The table below lists the electron affinity, band gap and ionisation energy of 12 sheets that contain zirconium, calculated with LDA in Quantum ESPRESSO 7.5. Structural relaxation preceded the calculations and was carried out with PBE+D3(BJ).

```
crystal	form	electron affinity (eV)	band gap (eV)	ionisation energy (eV)
ZrHfS4	4 layers	5.64	0.849	6.488
ZrS2	single layer	5.58	0.976	6.557
ZrSeS	turned 180°, S over S	5.52	0.461	5.983
ZrHf3Se4S4	2 layers	5.51	0.443	5.956
ZrHf2S6	single layer	5.49	1.049	6.540
ZrSe2	single layer	5.44	0.312	5.755
ZrHfSe4	2 layers	5.44	0.240	5.680
Zr3HfSe8	single layer	5.43	0.317	5.745
ZrHf2Se6	2 layers	5.39	0.291	5.686
ZrNCl	single layer	5.04	1.880	6.923
ZrBrN	2 layers	4.92	1.501	6.423
ZrHfN2Cl2	single layer	4.86	2.060	6.923
```

In most cases, a crystal with a higher ionisation energy than another also has the larger band gap of the two. The tendency does not hold for ZrS2 and ZrBrN: ZrS2 has the higher ionisation energy of the two, 6.557 eV against 6.423 eV, but its band gap, 0.976 eV, is smaller than that of ZrBrN, 1.501 eV. At 2.060 eV, ZrHfN2Cl2 has the largest band gap in the table, and ZrHfSe4, at 0.240 eV, has the smallest.